# Sulfur vacancies: defect formation energy, gap between filled and empty levels and maximum shift of a host atom

Below are defect formation energy, gap between filled and empty levels and maximum shift of a host atom of 14 sulfur vacancies. The values come from PBEsol calculations run in GPAW.

| crystal | crystal structure | defect | defect formation energy (eV) | gap between filled and empty levels (eV) | max. shift of a host atom (Å) |
|---|---|---|---|---|---|
| TiSn3S8 | R-3m | S vacancy (next to 2 Sn and 1 Ti), cell of 23 atoms | 1.1 | 0.032 | 0.505 |
| Zn6SeS5 | P3m1 | S vacancy (site 4 of 5), cell of 35 atoms | 3.8 | 1.427 | 0.563 |
| LiHS | Pmc2_1 | S vacancy (site 2 of 2), cell of 23 atoms | 2.2 | 3.441 | 1.586 |
| In2SeS | – | S vacancy, sheet, cell of 35 atoms | 2.4 | 0.956 | 0.286 |
| Ge3TeSeS | P3m1 | S vacancy, cell of 23 atoms | 2.4 | 0.000 | 0.164 |
| Zn2SeS | P-4m2 | S vacancy, cell of 31 atoms | 3.8 | 1.926 | 0.589 |
| RuS2 | Pa-3 | S vacancy, cell of 23 atoms | 2.9 | 0.269 | 0.296 |
| Ge5Te3S2 | Cm | S vacancy (site 1 of 2), cell of 29 atoms | 2.3 | 0.000 | 0.349 |
| LiGaS2 | P3m1 | S vacancy (next to 1 Ga and 3 Li), cell of 35 atoms | 1.2 | 0.965 | 0.541 |
| Ge4SeS7 | R3m | S vacancy (site 2 of 3), cell of 23 atoms | 0.9 | 0.000 | 0.392 |
| MgZn2S3 | I-4m2 | S vacancy (next to 4 Zn), cell of 29 atoms | 3.8 | 2.310 | 0.521 |
| BaNa2S2 | P-3m1 | S vacancy, cell of 29 atoms | 4.3 | 0.762 | 0.074 |
| PbS2 | I4/mcm | S vacancy, cell of 23 atoms | 0.6 | 0.000 | 0.192 |
| ZnS | Imm2 | S vacancy, +0.75% biaxial strain in the (110) plane, cell of 31 atoms | 2.2 | 2.163 | 0.569 |

The S vacancy in LiHS has the largest maximum shift of a host atom, 1.586 Å. The S vacancy in BaNa2S2 has the smallest, 0.074 Å. A larger gap between filled and empty levels generally goes with a larger maximum shift of a host atom, though not in every case. An exception: the S vacancy in BaNa2S2 has a larger gap between filled and empty levels than the S vacancy in Ge5Te3S2 (0.762 eV, 0.000 eV), while its maximum shift of a host atom of 0.074 Å is smaller than the 0.349 Å of the S vacancy in Ge5Te3S2.

The defects are treated as neutral, with energies for atom exchange against the pure elements.